Calculated volumes per atom of crystals with the cubic perovskite structure

For 9 crystals with the cubic perovskite structure, the volumes per atom were calculated with PBE using ABINIT, and the results are given below. The column for the mean atomic mass is derived from the chemical formula of each crystal.

```
crystal  mean atomic mass (u)  volume per atom (Å³)
SrMoO3                  46.31                 12.72
KTaO3                   53.61                 12.97
KMgF3                   24.08                 13.30
KZnF3                   32.29                 14.01
BaZrO3                  55.31                 15.13
CsCaF3                  46.00                 19.15
CsPbCl3                 89.29                 37.86
CsPbBr3                115.96                 43.36
CsSnI3                 126.46                 50.25
```

The volume per atom ranges from 12.72 Å³ for SrMoO3 to 50.25 Å³ for CsSnI3. The mean atomic mass and the volume per atom largely increase together: the larger the volume per atom, the higher the mean atomic mass in most cases. Against this tendency, the mean atomic mass of KMgF3 (24.08 u) is lower than that of SrMoO3 (46.31 u), even though the volume per atom of KMgF3 (13.30 Å³) is larger than that of SrMoO3 (12.72 Å³). Of the crystals listed, 4 contain caesium. Their mean volume per atom is 37.66 Å³, against 13.63 Å³ for the remaining entries.